**Calculated distance to the site's neighbours, maximum atomic spin moment and change in volume per atom of chlorine-doped crystals**

The table lists 8 chlorine-doped crystals with their distance to the site's neighbours, maximum atomic spin moment and change in volume per atom. All values were calculated with PBE in the unnamed plane-wave code.

```
crystal,crystal structure,defect,mean distance to neighbours (Å),max. spin moment of an atom (μB),change in volume (%)
BaBe3O4,P-62c,"Cl-doped, cell of 64 atoms",2.088,0.03,2.657
La2Lu2Y2O9,P3m1,"Cl-doped, cell of 45 atoms",2.815,0.08,5.843
Ti3WO8,Cmmm,"Cl-doped, cell of 24 atoms",2.423,0.11,5.000
Al2S3,Cc,"Cl-doped, cell of 30 atoms",2.444,0.22,1.711
Be3CuO4,Amm2,"Cl-doped, cell of 32 atoms",2.170,0.48,5.219
Sr2VGaO6,Fm-3m,"Cl-doped, cell of 40 atoms",2.643,0.69,12.711
TiV3O8,Cmmm,"Cl-doped, cell of 24 atoms",2.415,0.99,8.214
CoSO4,Cmcm,"Cl-doped, cell of 36 atoms",2.343,2.46,8.428
```

Cl-doped Sr2VGaO6 has the largest change in volume per atom, with 12.711 %. Cl-doped Al2S3 has the smallest, with 1.711 %. In most cases, the crystal with the larger maximum atomic spin moment also has the larger change in volume per atom. Some pairs break this pattern. Against the trend, the change in volume per atom of Cl-doped Al2S3 is smaller than that of Cl-doped La2Lu2Y2O9, at 1.711 % against 5.843 %. This holds although the maximum atomic spin moment of Cl-doped Al2S3 is larger, at 0.22 μB against 0.08 μB.